# Outward shift of the neighbours and maximum gap near the Fermi level of point defects in crystals that contain sulfur

For 8 point defects in crystals that contain sulfur, the outward shift of the neighbours and maximum gap near the Fermi level given here were calculated with GFN1-xTB, using tblite.

```json
[
  {"crystal": "WMoSeS3", "crystal structure": "P3m1", "defect": "Mo-on-W antisite, cell of 24 atoms", "mean outward shift of neighbours (Å)": 0.0, "max. gap near the Fermi level (eV)": 1.391},
  {"crystal": "W4SeS7", "crystal structure": "P3m1", "defect": "S-on-Se antisite, cell of 48 atoms", "mean outward shift of neighbours (Å)": 0.0, "max. gap near the Fermi level (eV)": 1.369},
  {"crystal": "W3MoS8", "crystal structure": "Pmm2", "defect": "Mo-on-W antisite (site 1 of 3), cell of 24 atoms", "mean outward shift of neighbours (Å)": 0.0, "max. gap near the Fermi level (eV)": 1.237},
  {"crystal": "PtSeS", "crystal structure": "–", "defect": "S-on-Pt antisite, sheet, cell of 36 atoms", "mean outward shift of neighbours (Å)": -0.1, "max. gap near the Fermi level (eV)": 1.146},
  {"crystal": "ZrSeS", "crystal structure": "–", "defect": "Zr vacancy (next to 2 S and 4 Se), sheet, cell of 35 atoms", "mean outward shift of neighbours (Å)": -0.2, "max. gap near the Fermi level (eV)": 0.838},
  {"crystal": "W4TeS7", "crystal structure": "P3m1", "defect": "S vacancy (site 3 of 7), cell of 35 atoms", "mean outward shift of neighbours (Å)": -0.1, "max. gap near the Fermi level (eV)": 0.552},
  {"crystal": "WSeS", "crystal structure": "P-6m2", "defect": "S vacancy (site 2 of 2), cell of 35 atoms", "mean outward shift of neighbours (Å)": -0.1, "max. gap near the Fermi level (eV)": 0.503},
  {"crystal": "WMoSe2S2", "crystal structure": "P3m1", "defect": "S vacancy (site 1 of 4), cell of 35 atoms", "mean outward shift of neighbours (Å)": -0.1, "max. gap near the Fermi level (eV)": 0.501}
]
```

Crystals with a larger outward shift of the neighbours mostly also have a larger maximum gap near the Fermi level. For the S vacancy in WMoSe2S2 (outward shift of the neighbours -0.1 Å, maximum gap near the Fermi level 0.501 eV) and the Zr vacancy in ZrSeS (outward shift of the neighbours -0.2 Å, maximum gap near the Fermi level 0.838 eV), the tendency fails: the larger outward shift of the neighbours belongs to the S vacancy in WMoSe2S2, yet its maximum gap near the Fermi level is smaller. The Mo-on-W antisite in WMoSeS3 shows the largest maximum gap near the Fermi level in the table (1.391 eV), while the smallest belongs to the S vacancy in WMoSe2S2 (0.501 eV).